# Density, formation energy and volume per atom for a set of crystals that contain germanium

Table entries give the density, formation energy and volume per atom for 8 crystals that contain germanium. These values come from WC calculations carried out in SIESTA 5.4.2.

```
crystal   structure  density (g/cm³)  formation energy (eV/atom)  volume per atom (Å³)
GeSnO4         Pmmm              6.3                     -1.5055                 11.24
GeSnSe2        R-3m              5.9                     -0.4006                 24.56
SiGeO4       I4_1md              5.2                     -2.1672                  8.78
SiGe9           R3m              4.9                      0.0068                 23.13
GeS       rock salt              4.5                     -0.3650                 19.41
GeO2         P6_222              3.5                     -1.4610                 16.46
LiAlGeO4        I-4              3.3                     -2.2963                 12.33
NaAlGe       P4/nmm              3.2                     -0.2218                 21.31
```

Crystals with a larger volume per atom tend to have a higher formation energy as well. The tendency does not hold for GeSnSe2 and NaAlGe: GeSnSe2 has the larger volume per atom, 24.56 Å³ against 21.31 Å³, but a lower formation energy, -0.4006 eV/atom against -0.2218 eV/atom. The volume per atom ranges from 8.78 Å³ for SiGeO4 to 24.56 Å³ for GeSnSe2.